The lattice parameter a, bulk modulus, lattice parameter b and density of crystals of space group I2_12_12_1

For 6 crystals of space group I2_12_12_1, the lattice parameter a, bulk modulus, lattice parameter b and density were calculated with SevenNet-l3i5 using SevenNet 0.13.0, and the results are collected in the table below.

```
crystal   a (Å)  bulk modulus (GPa)  b (Å)  density (g/cm³)
AsNO      4.884                  40   5.22            3.679
GaInAsN   5.243                  72   5.43            5.961
SbNO      5.317                  22   5.93            4.106
ZnSiSbP   5.657                  63   5.80            4.404
MgZnSiO4  6.569                 118   6.98            3.671
SiGeSnN4  6.802                 176   7.12            5.359
```

In most cases, a higher bulk modulus is accompanied by a larger lattice parameter a. AsNO departs from this tendency: its bulk modulus is higher than that of SbNO (40 GPa against 22 GPa), yet its lattice parameter a is smaller (4.884 Å against 5.317 Å).

It should be borne in mind that these calculations cannot show whether every crystal considered here can be made. Some are known only as hypothetical structures.